Data for crystals that contain zinc: effective electron mass, effective hole mass and minimum direct gap

This table holds calculated effective electron mass, effective hole mass and minimum direct gap for 8 crystals that contain zinc. I ran the calculations in VASP at the TPSS level. The structures used here were relaxed beforehand with r2SCAN.

```
crystal     structure  electron mass (mₑ)  hole mass (mₑ)  minimum direct gap (eV)
ZnCd5Se3S3       P3m1                0.11             0.3                      0.9
Zn5SeS4          Imm2                0.16             0.4                      2.0
Zn5Te4Se         Imm2                0.10             0.2                      1.2
Zn6Te4SeS          P3                0.13             0.3                      0.9
ZnS               R3m                0.18             0.4                      2.4
MgZnCd2Se4         Cm                0.12             0.3                      1.3
MgZnCd2S4          Cm                0.19             0.5                      1.8
ZnSn3S4          P3m1                0.87             0.5                      1.4
```

- For the crystals that contain selenium, 5 in all, the minimum direct gap averages 1.3 eV, while the others average 1.9 eV.
- Where the minimum direct gap is larger, the effective hole mass tends to be larger too.
- One deviation concerns Zn5SeS4 and ZnSn3S4: with 2.0 eV against 1.4 eV, Zn5SeS4 has the larger minimum direct gap, yet its effective hole mass, 0.4 mₑ, is smaller than the 0.5 mₑ of ZnSn3S4.
- I find another exception in ZnS versus MgZnCd2S4. The minimum direct gap is larger for ZnS, 2.4 eV against 1.8 eV, but the effective hole mass of ZnS (0.4 mₑ) is smaller than that of MgZnCd2S4 (0.5 mₑ).